### Crystals that contain bismuth: density and minimum direct gap

With PBEsol in VASP, we calculate the density and minimum direct gap of 16 crystals that contain bismuth and list them below.

```
crystal	structure	density (g/cm³)	minimum direct gap (eV)
Y2ScBiO6	R3	6.2	3.2
NaBiF6	R-3	4.4	3.1
SiBi12O20	I23	9.3	2.7
GaIn2BiO6	R3	8.0	2.4
CsKAgBiBr6	F-43m	4.6	2.2
KTi2BiO6	I-42m	6.3	2.1
LaIn2BiO6	R32	8.1	2.1
Bi3AsS3	R3m	6.6	1.4
NaBiSeS	R3m	5.7	1.4
NaBiO2	P4mm	7.2	1.3
BiSbS3	C2	5.8	1.1
NaLi2LaBi2	P-3m1	6.5	0.8
K4NbBiCl12	R-3m	2.7	0.8
CaYbMg4Bi4	C2/m	6.5	0.5
Li2NbBiO6	Amm2	4.6	0.5
BaCaMg4Bi4	P2/m	5.9	0.4
```

We find the largest minimum direct gap for Y2ScBiO6, at 3.2 eV, and the smallest minimum direct gap for BaCaMg4Bi4, at 0.4 eV. Knowing the minimum direct gap of a crystal in this table tells us little about its density.